**Calculated density of states near the Fermi level and Fermi velocity of crystals of space group I4/mmm**

For 16 crystals of space group I4/mmm, the density of states near the Fermi level and Fermi velocity were calculated with PBEsol, using FLEUR, and are collected in the following table. The calculations were done on structures that had previously been relaxed with r2SCAN. The mean atomic mass in the table was not calculated but follows from the formula of each crystal.

\begin{tabular}{lrrr}
\hline
crystal & mean atomic mass (u) & DOS within 0.2 eV of the Fermi level (states/eV per atom) & mean Fermi velocity (×10⁵ m/s) \\
\hline
VRh2Sn & 93.9 & 0.91 & 2.219 \\
AgPd3 & 106.8 & 1.42 & 2.367 \\
HfAu2 & 190.8 & 0.51 & 3.076 \\
Zr3Sn & 98.1 & 1.05 & 3.149 \\
AgPt2 & 166.0 & 1.21 & 3.305 \\
Ta2Ru & 154.3 & 0.90 & 3.792 \\
Nb2Ru & 95.6 & 0.96 & 3.954 \\
NiCu2 & 61.9 & 0.68 & 4.339 \\
TiSi2 & 34.7 & 0.75 & 4.397 \\
NbH & 47.0 & 0.53 & 4.799 \\
HfH2 & 60.2 & 0.18 & 4.883 \\
Cu3Pd & 74.3 & 0.34 & 7.725 \\
Au3Pd & 174.3 & 0.33 & 9.025 \\
Ag3Pd & 107.5 & 0.30 & 9.816 \\
InCu2 & 80.6 & 0.24 & 11.616 \\
AgAu3 & 174.7 & 0.28 & 12.074 \\
\hline
\end{tabular}

The Fermi velocity and the density of states near the Fermi level broadly run in opposite directions: the crystals with a higher Fermi velocity mostly have a lower density of states near the Fermi level. This does not hold for Nb2Ru and HfAu2. The Fermi velocity of Nb2Ru is higher (3.954 ×10⁵ m/s against 3.076 ×10⁵ m/s), but its density of states near the Fermi level is higher, at 0.96 states/eV per atom against 0.51 states/eV per atom. Likewise, AgPt2 does not follow the tendency when set beside VRh2Sn. At 3.305 ×10⁵ m/s, its Fermi velocity is higher than the 2.219 ×10⁵ m/s of VRh2Sn, while its density of states near the Fermi level (1.21 states/eV per atom) is higher than that of VRh2Sn (0.91 states/eV per atom). The 3 crystals that contain gold have a mean Fermi velocity of 8.058 ×10⁵ m/s, and the others one of 5.105 ×10⁵ m/s.